Effective hole mass and band gap of crystals of four elements

Below are the effective hole mass and band gap of 6 crystals of four elements. They were calculated with LDA. The program was GPAW 26.7.0. The mean atomic mass is fixed by the composition. It was not calculated.

```
crystal             hole mass (mₑ)  band gap (eV)  mean atomic mass (u)
LuY3Pt4Sb4 (P-43m)            0.11            0.4                142.42
ScNbCo2Bi2 (R3m)              1.06            0.9                112.28
ZrHfPb2S6 (Pmc2_1)            0.57            0.9                 87.65
ZnCdW2O8 (P2)                 1.02            2.8                 56.12
AlGa2InP4 (P-4m2)             0.22            1.3                 50.64
Al2GaInN4 (P-42m)             0.50            2.1                 36.82
```

Among these crystals, the band gap is largest for ZnCdW2O8 (2.8 eV). It is smallest for LuY3Pt4Sb4 (0.4 eV). Where the mean atomic mass is higher, the band gap is usually smaller. ZnCdW2O8 and AlGa2InP4 go against this tendency. The mean atomic mass of ZnCdW2O8 is higher, at 56.12 u against 50.64 u. Yet its band gap is larger, at 2.8 eV against 1.3 eV.

Calculations of this kind do not show whether these crystals can be made. Some of them exist only on paper.